The table below holds the maximum zone-centre phonon frequency without LO shift, bulk modulus and density for 11 crystals that contain antimony. All values are computed with PBE in the unnamed plane-wave code.

| crystal | structure | max. phonon at Γ, no LO shift (cm⁻¹) | bulk modulus (GPa) | density (g/cm³) |
|---|---|---|---|---|
| Al2Ga2Sb3As | R3m | 341 | 49.3 | 4.6 |
| InAuSb2 | P-4m2 | 153 | 44.5 | 6.9 |
| Li2NbSbO6 | R-3 | 796 | 141.7 | 5.0 |
| La4BiSb | I4mm | 124 | 48.9 | 7.3 |
| BaSrCd4Sb4 | P2/m | 133 | 36.3 | 6.0 |
| Al4SbAsP2 | Pm | 407 | 67.5 | 3.2 |
| In2SbP | P3m1 | 279 | 44.6 | 5.1 |
| AlIn2Sb3 | P3m1 | 300 | 40.3 | 5.0 |
| Ga4SbAs2P | Pmm2 | 334 | 55.3 | 4.9 |
| Al3GaIn2Sb6 | P3m1 | 307 | 43.0 | 4.8 |
| Ca4BiSbO | I4mm | 302 | 42.6 | 4.5 |

I find the highest density for La4BiSb (7.3 g/cm³) and the lowest density for Al4SbAsP2 (3.2 g/cm³). As a rule, the density is lower where the maximum zone-centre phonon frequency without LO shift is higher, though not in every case. Against this tendency, the density of Li2NbSbO6 (5.0 g/cm³) is higher than that of Ca4BiSbO (4.5 g/cm³), although Li2NbSbO6 has a higher maximum zone-centre phonon frequency without LO shift (796 cm⁻¹ against 302 cm⁻¹). The mean density comes to 4.2 g/cm³ over the 3 crystals that contain arsenic, and to 5.6 g/cm³ over all others.

With PBE, calculated volumes are usually a bit too large, so the densities come out a bit too low.